For 13 gallium-doped crystals, the change in volume per atom and substitution energy given here were obtained from calculations with PET-OMat-S, performed in UPET 0.3.1.

```
crystal,crystal structure,defect,change in volume (%),substitution energy (eV)
Al3In2CuO8,Cm,"Ga-doped, cell of 28 atoms",-2.75,-0.6
ZnCdSiGeO6,R3,"Ga-doped, cell of 40 atoms",-2.42,0.1
Si2Ge9Sn,P3m1,"Ga-doped, cell of 48 atoms",-1.21,-0.3
HgS,wurtzite,"Ga-doped, cell of 36 atoms",-1.14,-1.3
CdS,I4/mmm,"Ga-doped, +3% biaxial strain in the (001) plane, cell of 32 atoms",-0.60,0.3
CuAgHgSiSe4,I-4,"Ga-doped, cell of 32 atoms",-0.48,-0.2
Ge3Sn,P3m1,"Ga-doped, cell of 36 atoms",-0.13,0.1
ZnS,R3m,"Ga-doped, cell of 32 atoms",0.04,1.0
Mo3Si,Pm-3n,"Ga-doped, cell of 32 atoms",0.39,0.7
PtSi,Pnma,"Ga-doped, cell of 32 atoms",0.81,2.5
Al2O3,C2/m,"Ga-doped, cell of 30 atoms",0.94,2.9
SiSnC2,P3m1,"Ga-doped, cell of 32 atoms",1.32,1.3
Zn2Al3InO8,Cm,"Ga-doped, cell of 28 atoms",1.34,3.0
```

As a rule, though with some deviations, the crystals whose change in volume per atom is larger are also those whose substitution energy is higher. One deviation concerns Ga-doped HgS and Ga-doped ZnCdSiGeO6. The change in volume per atom is larger for Ga-doped HgS, at -1.14 % against -2.42 %, but the substitution energy of Ga-doped HgS, -1.3 eV, is lower than that of Ga-doped ZnCdSiGeO6, 0.1 eV. Taken as a group, the 3 crystals that contain germanium reach a mean change in volume per atom of -1.25 %. The mean for the rest of the table is -0.01 %. Among the crystals in the table, Ga-doped Zn2Al3InO8 has the largest change in volume per atom, at 1.34 %, and Ga-doped Al3In2CuO8 has the smallest change in volume per atom, at -2.75 %. Energies are given for neutral defects, with the pure elements serving as the reference for atoms added or removed.